Using VASP with PBE, we calculated the formation energy and mean nearest-neighbour distance of 10 crystals of space group Cm. The table summarises these values.

| crystal | formation energy (eV/atom) | mean nearest-neighbour distance (Å) |
|---|---|---|
| AlGaIn4As6 | -0.28 | 2.59 |
| CoRu3Mo2 | 0.06 | 2.63 |
| Sn5SbAs6 | 0.02 | 2.71 |
| FePtB | -0.11 | 2.07 |
| Si6Ge3Sn2C | 0.26 | 2.31 |
| GdAlGa2O6 | -2.44 | 1.92 |
| Si6Ge4SnC | 0.21 | 2.28 |
| TaNbN | -0.95 | 2.16 |
| LuGa2InO6 | -2.15 | 1.96 |
| TiSiSN2 | -1.04 | 1.86 |

Crystals with a larger mean nearest-neighbour distance mostly have a higher formation energy as well, although this is a tendency rather than a strict rule. Not every pair follows this. Although Sn5SbAs6 has a larger mean nearest-neighbour distance than Si6Ge3Sn2C (2.71 Å against 2.31 Å), its formation energy is lower (0.02 eV/atom against 0.26 eV/atom).